Calculated maximum shift of a host atom, maximum gap near the Fermi level and defect formation energy for point defects in crystals that contain phosphorus

The table lists maximum shift of a host atom, maximum gap near the Fermi level and defect formation energy for 9 point defects in crystals that contain phosphorus. All values were calculated at the r2SCAN level with VASP 6.6.1.

| crystal | crystal structure | defect | max. shift of a host atom (Å) | max. gap near the Fermi level (eV) | defect formation energy (eV) |
|---|---|---|---|---|---|
| GaAlP2 | R3m | Li interstitial, cell of 33 atoms | 0.064 | 1.8 | 0.6 |
| Al2Ga4As3P3 | P3m1 | P-on-As antisite (site 3 of 3), cell of 36 atoms | 0.070 | 1.3 | -0.2 |
| B2PN | R3m | P vacancy, cell of 51 atoms | 0.384 | 1.2 | 2.4 |
| B5As2P3 | R3m | Li interstitial, cell of 41 atoms | 0.056 | 1.2 | 1.7 |
| AlGaAsP | Pmm2 | Al-on-P antisite, cell of 32 atoms | 0.212 | 0.6 | 3.9 |
| AlInAsP | P3m1 | P-on-Al antisite, cell of 36 atoms | 0.122 | 0.5 | 3.0 |
| NaPSe2 | C2/m | P-on-Se antisite (4-fold site), cell of 32 atoms | 0.236 | 0.5 | 1.0 |
| Al4SbAs2P | I-4 | As vacancy (site 1 of 2), cell of 31 atoms | 0.769 | 0.4 | 4.3 |
| In4SbP3 | P-43m | H interstitial, cell of 33 atoms | 0.589 | 0.4 | 1.4 |

A larger maximum shift of a host atom mostly goes with a smaller maximum gap near the Fermi level here. An example against the trend: the P vacancy in B2PN has a maximum shift of a host atom of 0.384 Å, the P-on-Al antisite in AlInAsP one of 0.122 Å. The maximum gap near the Fermi level of the P vacancy in B2PN is 1.2 eV, which is larger than 0.5 eV for the P-on-Al antisite in AlInAsP.